The table below gives calculated formation energy, density and volume per atom for 12 crystals of space group Pmm2 that contain oxygen, obtained with SevenNet-0+D3(BJ) as implemented in SevenNet 0.13.0.

| crystal | formation energy (eV/atom) | density (g/cm³) | volume per atom (Å³) |
|---|---|---|---|
| YAgSO | -1.673 | 5.5 | 18.6 |
| Ca12SiGe3O4 | -1.676 | 3.2 | 20.4 |
| KYSO | -2.179 | 2.7 | 26.7 |
| ScNbPb2O6 | -2.333 | 7.7 | 14.1 |
| ScBiO3 | -2.346 | 6.9 | 14.5 |
| Sr2ZrPbO6 | -2.530 | 6.3 | 15.1 |
| Zr2SeO3 | -2.708 | 4.9 | 17.5 |
| Zr2HfGeO8 | -2.913 | 7.0 | 11.0 |
| CaHf2PbO6 | -3.037 | 8.3 | 14.0 |
| KLaTi2O6 | -3.179 | 5.1 | 12.0 |
| KLaHfTiO6 | -3.288 | 6.4 | 13.0 |
| Zr2HfTiO8 | -3.322 | 6.8 | 10.9 |

In most cases, the entries with a larger volume per atom are also those with a higher formation energy. Zr2SeO3 and ScNbPb2O6 go against this tendency. The volume per atom of Zr2SeO3 is larger (17.5 Å³ compared with 14.1 Å³), but its formation energy, at -2.708 eV/atom, is lower than the -2.333 eV/atom of ScNbPb2O6. The mean formation energy is -3.263 eV/atom for the 3 crystals that contain titanium and -2.377 eV/atom for those that do not. For ScNbPb2O6 and CaHf2PbO6, the volume per atom is much the same, 14.1 Å³ as against 14.0 Å³. The formation energy is not: -2.333 eV/atom for ScNbPb2O6 and -3.037 eV/atom for CaHf2PbO6.